Crystals that contain titanium, Young's modulus, density, Poisson's ratio and bulk modulus from calculation

This table gives Young's modulus, density, Poisson's ratio and bulk modulus for 6 crystals that contain titanium, all values calculated with PET-OMat-S in UPET 0.3.1.

| crystal | Young's modulus (GPa) | density (g/cm³) | Poisson's ratio | bulk modulus (GPa) |
|---|---|---|---|---|
| CsRbTi4P2C2 (I4mm) | 37.87 | 3.37 | 0.3656 | 47.0 |
| Ti2Ta2Al5Ni (P4mm) | 181.98 | 6.93 | 0.2728 | 133.5 |
| Ti2AlRu (Heusler) | 83.18 | 6.03 | 0.4043 | 144.9 |
| TiTa2CrN4 (P3m1) | 135.31 | 8.70 | 0.3915 | 207.9 |
| Ti2TaRu3 (P4/mmm) | 236.36 | 10.66 | 0.3196 | 218.4 |
| Hf2TiCN2 (P-3m1) | 401.82 | 10.88 | 0.2272 | 245.5 |

The bulk modulus broadly follows the density: crystals whose density is higher mostly have a higher bulk modulus. The tendency does not hold for Ti2Ta2Al5Ni and Ti2AlRu: the density of Ti2Ta2Al5Ni is higher (6.93 g/cm³ against 6.03 g/cm³), while its bulk modulus is lower (133.5 GPa against 144.9 GPa). Hf2TiCN2 has the highest bulk modulus in the table, at 245.5 GPa, and CsRbTi4P2C2 the lowest, at 47.0 GPa.